A table of density and volume per atom for crystals that contain strontium

Collected here are the density and volume per atom of 9 crystals that contain strontium, as obtained from SevenNet-l3i5+D3(BJ) calculations in SevenNet 0.13.0. As for the mean atomic mass, it follows from the formula rather than from the calculations.

```
crystal            structure  density (g/cm³)  volume per atom (Å³)  mean atomic mass (u)
SrTiO3      cubic perovskite            5.071                  12.0                 36.70
SrTiO3                   R3m            5.061                  12.0                 36.70
Sr2NbAlO6             P4/mmm            5.298                  12.3                 39.11
Sr2HfTiO6               I4/m            6.440                  12.8                 49.76
SrHfO3                I4/mcm            7.628                  13.7                 62.82
SrZrO3                  Pnma            5.354                  14.1                 45.37
BaSrHf2O6               Pmm2            7.879                  14.3                 67.79
BaSrZrSnO6             F-43m            6.110                  14.4                 53.09
BaSrLaRuO6                R3            6.056                  15.4                 56.09
```

Averaged over the 3 crystals that contain barium, the volume per atom is 14.7 Å³. For the remaining crystals the mean is 12.8 Å³. Where the mean atomic mass is higher, the volume per atom is mostly larger too. Compared with BaSrZrSnO6, SrHfO3 has the higher mean atomic mass (62.82 u against 53.09 u). Even so, its volume per atom is smaller: 13.7 Å³ against 14.4 Å³.